# Maximum atomic spin moment and maximum gap near the Fermi level of point defects in crystals that contain niobium

For 9 point defects in crystals that contain niobium, the table gives the maximum atomic spin moment and maximum gap near the Fermi level as calculated with r2SCAN in VASP.

| crystal | crystal structure | defect | max. spin moment of an atom (μB) | max. gap near the Fermi level (eV) |
|---|---|---|---|---|
| NbS2I2 | – | 8.33% Te, sheet | 0.41 | 0.915 |
| Nb2O5 | C2/m | 12.5% Ru | 1.82 | 0.932 |
| Nb2Cu3O8 | P-1 | F-doped, cell of 26 atoms | 0.64 | 1.200 |
| K2NbSbO6 | Pmm2 | Sb vacancy, cell of 39 atoms | 0.69 | 1.432 |
| Li2TaNbO6 | R3 | Li-on-Ta antisite, cell of 40 atoms | 0.87 | 2.032 |
| LiNbO3 | R3c | Ni-doped, cell of 40 atoms | 1.50 | 2.305 |
| Li7NbO6 | R3 | Nb interstitial, cell of 29 atoms | 0.95 | 2.598 |
| TaNbAl2O8 | Pnc2 | Al-on-Nb antisite, cell of 48 atoms | 0.56 | 2.818 |
| Ba3MgTaNbO9 | P3m1 | Ba vacancy (site 1 of 3), cell of 29 atoms | 0.36 | 3.216 |

For the maximum atomic spin moment, the extremes are Nb2O5 with 12.5% Ru at 1.82 μB and the Ba vacancy in Ba3MgTaNbO9 at 0.36 μB. Sorting by maximum atomic spin moment does not bring the maximum gap near the Fermi level into any recognisable order for this set.